Using MACE-MPA-0+D3(BJ) as implemented in MACE, we obtain the change in volume per atom and distance to the site's neighbours of 11 point defects in crystals that contain silicon, shown in the table.

| crystal | crystal structure | defect | change in volume (%) | mean distance to neighbours (Å) |
|---|---|---|---|---|
| Si2GeN4 | Pm | Sb-doped, cell of 28 atoms | 2.5 | 1.94 |
| TiSi5C6 | P3m1 | In-doped, cell of 48 atoms | 1.0 | 2.19 |
| SiC | R3m | B-doped, cell of 40 atoms | 0.8 | 1.91 |
| WMo2Si6 | C222 | 16.7% Al | 1.7 | 2.62 |
| SiGe2Sn3N8 | Pm | 12.5% C | -0.7 | 1.84 |
| Si3Ge3N8 | Pm | C-doped, cell of 28 atoms | 1.0 | 1.81 |
| BaSi2 | Pnma | As-doped, cell of 24 atoms | 0.1 | 2.49 |
| Si3N4 | P6_3/m | O-doped, cell of 42 atoms | 0.4 | 1.80 |
| SrSi2 | P4_132 | Ni-doped, cell of 24 atoms | -1.4 | 2.24 |
| Si2GeO6 | C2 | 4.17% N | 0.8 | 1.70 |
| Si5GeN8 | Pm | O-doped, cell of 42 atoms | 0.3 | 1.83 |

We find no clear connection between the change in volume per atom and the distance to the site's neighbours of these crystals. Separating the 5 crystals that contain germanium from the rest gives mean values of distance to the site's neighbours of 1.82 Å and 2.21 Å, respectively.